## Effective electron mass, effective hole mass and band gap in a set of sheets that contain germanium

This table reports calculated effective electron mass, effective hole mass and band gap for 13 sheets that contain germanium. The calculations were made with PBE in GPAW 26.7.0.

```
crystal         electron mass (mₑ)  hole mass (mₑ)  band gap (eV)
Ge2SnSb6Te6Se6               0.101            0.57            0.5
GeBi2Te3Se                   0.102            0.80            0.6
InGeBiS4                     0.185            0.76            0.3
GeI2                         0.239            0.89            2.1
Ge6Sn2Se5S3                  0.239            0.35            1.1
Ge6SnPbSe5S3                 0.250            0.40            1.0
LaLuGeI2                     0.261            0.46            0.4
Ge5Sn3Se5S3                  0.326            0.36            0.8
GeSn2Se3S3                   0.327            0.35            0.7
Mg2GeSe6S                    0.386            0.63            1.5
ScGeSbTe4                    0.424            0.29            0.7
Ge3PbSe4                     0.542            0.26            1.2
Cr2GeSnTe6                   0.652            0.19            0.3
```

The table shows a general trend of smaller effective electron masses in crystals with larger effective hole masses. Mg2GeSe6S does not fit this tendency: its effective hole mass is larger than that of Ge6Sn2Se5S3 (0.63 mₑ against 0.35 mₑ), yet its effective electron mass is larger (0.386 mₑ against 0.239 mₑ). GeI2 and Ge2SnSb6Te6Se6 also depart from the tendency. Although the effective hole mass of GeI2 is larger, at 0.89 mₑ compared with 0.57 mₑ for Ge2SnSb6Te6Se6, its effective electron mass (0.239 mₑ) is larger than that of Ge2SnSb6Te6Se6 (0.101 mₑ). Among these crystals, the effective electron mass reaches its maximum of 0.652 mₑ for Cr2GeSnTe6 and its minimum of 0.101 mₑ for Ge2SnSb6Te6Se6.